## Films with (110) faces: mean nearest-neighbour distance and surface energy

The table lists mean nearest-neighbour distance and surface energy for 9 films with (110) faces. All values were calculated with PET-OMat-S in UPET 0.3.1.

```
crystal	crystal structure	film	mean nearest-neighbour distance (Å)	surface energy (J/m²)
RbKCl2(110)	P4/mmm	9.8 Å	3.218	0.10
SnAs(110)	rock salt	12.1 Å	2.781	0.39
Li2AgGe(110)	Heusler	6.6 Å	2.628	0.66
Mg2ZnAg(110)	Heusler	9.4 Å	2.849	0.69
LaMgSi(110)	I4_1md	6.1 Å	2.755	0.84
TiNbGe4(110)	F222	4.3 Å	2.621	1.27
CoGe(110)	C2/m	7.1 Å	2.357	1.45
AlFeCoNi(110)	P4mm	4.1 Å	2.386	1.79
Fe(110)	bcc	10.0 Å	2.455	2.58
```

Where the mean nearest-neighbour distance is larger, the surface energy is usually lower. Against this trend, the surface energy of Fe(110) (2.58 J/m²) is higher than that of CoGe(110) (1.45 J/m²), even though the mean nearest-neighbour distance of Fe(110) (2.455 Å) is larger than that of CoGe(110) (2.357 Å).